**Calculated distance to the site's neighbours and change in volume per atom of point defects in crystals that contain silicon**

For this exercise, the distance to the site's neighbours and change in volume per atom of 8 point defects in crystals that contain silicon were calculated with MACE-MPA-0, using MACE 0.3.16, and collected in the table below.

```
crystal      crystal structure                                                               defect  mean distance to neighbours (Å)  change in volume (%)
YNbSi2O8                 I-4m2                                                             12.5% Ga                             1.83                   1.5
Ta2Si3C5                   R3m                                           As-doped, cell of 30 atoms                             2.35                   3.5
CdCu2SiTe4               I-42m                                           As-doped, cell of 32 atoms                             2.47                  -1.5
CoNi3Si4                    R3                                           Ga-doped, cell of 32 atoms                             2.59                   0.8
Ti3Co3Si2Ge              P-62m                                                             16.7% Sb                             2.67                   2.7
ZnCuAgSiTe4                I-4                                           Ge-doped, cell of 32 atoms                             2.68                   0.7
TiSi                      Cmmm  As-doped, +0.8% biaxial strain in the (010) plane, cell of 32 atoms                             2.81                   2.8
SiSn                      P3m1                                           Pb-doped, cell of 24 atoms                             2.85                   0.4
```

In this table, the distance to the site's neighbours and the change in volume per atom showed no clear relation to each other. Nearly equal distances to the site's neighbours did not mean similar changes in volume per atom: As-doped TiSi and Pb-doped SiSn, at 2.81 Å and 2.85 Å, had changes in volume per atom of 2.8 % and 0.4 %.